## Calculated density of states near the Fermi level, mean nearest-neighbour distance and density of crystals that contain niobium

The table lists the density of states near the Fermi level, mean nearest-neighbour distance and density of 11 crystals that contain niobium, calculated with PBEsol in Quantum ESPRESSO. Mean atomic masses come from the formulas, not from the calculations.

| crystal | structure | DOS within 0.2 eV of the Fermi level (states/eV per atom) | mean atomic mass (u) | mean nearest-neighbour distance (Å) | density (g/cm³) |
|---|---|---|---|---|---|
| TiNbO4 | P4/mmm | 0.6 | 34.1 | 2.108 | 5.9 |
| TiNb | I4_1/amd | 1.7 | 70.4 | 2.803 | 6.9 |
| Zr2Ti2NbN5 | C2/m | 0.4 | 44.1 | 2.138 | 6.9 |
| Nb3V2N5 | Amm2 | 0.1 | 45.1 | 2.130 | 7.7 |
| Nb4C3 | R-3m | 0.4 | 58.2 | 2.180 | 7.9 |
| NbMo3C2N2 | P3m1 | 0.3 | 54.1 | 2.170 | 8.7 |
| Nb2V2WC5 | R-3m | 0.5 | 53.2 | 2.136 | 8.8 |
| Nb2GaRh | Pmmm | 0.6 | 89.6 | 2.689 | 9.6 |
| NbMo2 | CdI2 type | 0.9 | 94.9 | 2.669 | 9.6 |
| ZrHf2NbN4 | Cmmm | 0.4 | 74.6 | 2.236 | 11.0 |
| TaNbNi2 | P4/mmm | 1.0 | 97.8 | 2.675 | 11.8 |

A higher density is, as a rule, accompanied by a higher mean atomic mass. Nb2V2WC5 departs from this pattern relative to TiNb. Its density is higher, 8.8 g/cm³ against 6.9 g/cm³, while its mean atomic mass is lower, 53.2 u against 70.4 u.

TiNb has the heavier atoms yet is the less dense of the two. Its atoms take up more room, with a volume per atom of 16.95 Å³ against 9.98 Å³ for Nb2V2WC5. Since density is mean atomic mass divided by volume per atom, this larger volume accounts for the lower density. Of the crystals, 3 contain titanium. Their mean density is 6.6 g/cm³, compared with 9.4 g/cm³ for the remainder.